**Computed maximum atomic spin moment and maximum gap near the Fermi level for point defects in crystals that contain oxygen**

The table below lists the calculated maximum atomic spin moment and maximum gap near the Fermi level of 10 point defects in crystals that contain oxygen. All values were obtained with optB88-vdW in VASP. The calculations start from structures that had already been relaxed with r2SCAN.

| crystal | crystal structure | defect | max. spin moment of an atom (μB) | max. gap near the Fermi level (eV) |
|---|---|---|---|---|
| ZnO | rock salt | Zn vacancy, cell of 31 atoms | 0.11 | 1.128 |
| ScNbO4 | P2/c | Sn-doped, cell of 48 atoms | 0.18 | 3.385 |
| MgSiAs2O8 | Amm2 | H interstitial, cell of 25 atoms | 0.21 | 0.981 |
| CaGe2O5 | P-1 | In-doped, cell of 32 atoms | 0.22 | 2.768 |
| Ga3InO6 | Cm | P-doped, cell of 30 atoms | 0.34 | 0.691 |
| LiTaO3 | R3c | Se-doped, cell of 40 atoms | 0.42 | 1.317 |
| ScAlO3 | R3c | 25% Zr | 0.43 | 4.564 |
| CuPbAsO4 | P-1 | O interstitial, cell of 29 atoms | 0.52 | 1.354 |
| TiZnO3 | R3c | Cu-doped, cell of 40 atoms | 0.58 | 1.607 |
| PbTiO3 | P4mm | Re-doped, cell of 40 atoms | 2.03 | 0.702 |

Of all the entries, ScAlO3 with 25% Zr reaches the largest maximum gap near the Fermi level, 4.564 eV, whereas P-doped Ga3InO6 shows the smallest, 0.691 eV. Within this table, the maximum atomic spin moment and the maximum gap near the Fermi level show no clear relation to each other.